Using SIESTA at the PBEsol+D3(BJ) level, we obtain the electron affinity, band gap and ionisation energy of 6 sheets that contain selenium, listed in the table.

| crystal | form | electron affinity (eV) | band gap (eV) | ionisation energy (eV) |
|---|---|---|---|---|
| SnSe2 | single layer | 5.2 | 0.75 | 6.0 |
| SiGeSn2Se4S4 | single layer | 5.6 | 0.40 | 6.0 |
| GaSe | 2 layers | 3.8 | 1.66 | 5.5 |
| SiGeSn2Se2S6 | single layer | 5.6 | 0.50 | 6.1 |
| SiGeSn2Se6S2 | single layer | 5.5 | 0.36 | 5.8 |
| Bi2Se3 | single layer | 4.9 | 1.02 | 6.0 |

The electron affinity and the band gap tend to run in opposite directions: where the electron affinity is larger, the band gap is usually smaller. SiGeSn2Se2S6 departs from this tendency. Its electron affinity is larger than that of SiGeSn2Se6S2 (5.6 eV against 5.5 eV), but its band gap is larger (0.50 eV against 0.36 eV). Grouping the 3 crystals that contain sulfur gives a mean band gap of 0.42 eV. Outside this group the mean is 1.14 eV.